# Germanium-doped crystals: distance to the site's neighbours and change in volume per atom

The following table collects calculated values of the distance to the site's neighbours and change in volume per atom for 14 germanium-doped crystals. Each value was obtained with PET-OMAD-S, as implemented in UPET 0.3.1.

| crystal | crystal structure | defect | mean distance to neighbours (Å) | change in volume (%) |
|---|---|---|---|---|
| B | R-3m | Ge-doped, cell of 48 atoms | 2.00 | 3.3 |
| GaAlAs2 | Cm | Ge-doped, −0.8% biaxial strain in the (100) plane, cell of 32 atoms | 2.41 | 0.3 |
| AlGa2SbAs2 | Pmn2_1 | Ge-doped, cell of 24 atoms | 2.44 | -1.6 |
| Al4Sb3As | P-43m | Ge-doped, cell of 32 atoms | 2.46 | -1.1 |
| Al2SbAs | P-4m2 | Ge-doped, cell of 32 atoms | 2.46 | 0.4 |
| LaCuSi | P6_3/mmc | Ge-doped, cell of 24 atoms | 2.46 | 0.5 |
| GaIn2SbAs2 | P3m1 | Ge-doped, cell of 24 atoms | 2.53 | -0.4 |
| MoSiAs | P4/nmm | Ge-doped, cell of 24 atoms | 2.57 | 0.8 |
| AlIn2Sb2As | Imm2 | Ge-doped, −4.5% biaxial strain in the (001) plane, cell of 30 atoms | 2.59 | 0.1 |
| GaAlSb2 | Pmc2_1 | Ge-doped, cell of 32 atoms | 2.67 | 0.1 |
| TiAl10Mo | P312 | Ge-doped, cell of 36 atoms | 2.81 | 0.1 |
| InP | rock salt | Ge-doped, cell of 32 atoms | 2.81 | 0.9 |
| Au | fcc | Ge-doped, cell of 27 atoms | 2.88 | 0.2 |
| KBi2 | cubic Laves | Ge-doped, cell of 24 atoms | 3.22 | -1.3 |

The distance to the site's neighbours ranges from 2.00 Å for Ge-doped B to 3.22 Å for Ge-doped KBi2. No clear trend connects the change in volume per atom with the distance to the site's neighbours here.